Crystals of space group Amm2: density and volume per atom

In this exercise we look at 12 crystals of space group Amm2. Their density and volume per atom were calculated with PET-OMAD-S, using UPET 0.3.1, and are listed in the table. Mean atomic masses come straight from the formula, not from the calculations.

```
crystal      density (g/cm³)  volume per atom (Å³)  mean atomic mass (u)
Li4PC2N3                1.44                  14.4                 12.48
Sr2CaV2O7               5.04                  11.8                 35.77
KNbO3                   4.65                  12.9                 36.00
Mg14SiBi                2.69                  22.2                 36.08
SrTiO3                  5.17                  11.8                 36.70
TiNbSi4                 4.92                  14.2                 42.19
TiCu                    6.68                  13.9                 55.71
VWBC                   11.58                   9.2                 64.40
Sc3Ta3Al2N2             8.21                  15.4                 75.97
Ta2MoCN2               12.29                  11.2                 82.98
CuAg2SbSe4              6.40                  23.3                 89.62
LaHfPt2                13.82                  21.3                176.89
```

Comparing the density with the volume per atom does not reveal any clear pattern here. Density is the mean atomic mass divided by the volume per atom. With the mass in u and the volume in Å³, multiplying by 1.6605 gives the density in g/cm³. Averaged over the 3 crystals that contain carbon, the volume per atom is 11.6 Å³, compared with 16.3 Å³ for the rest.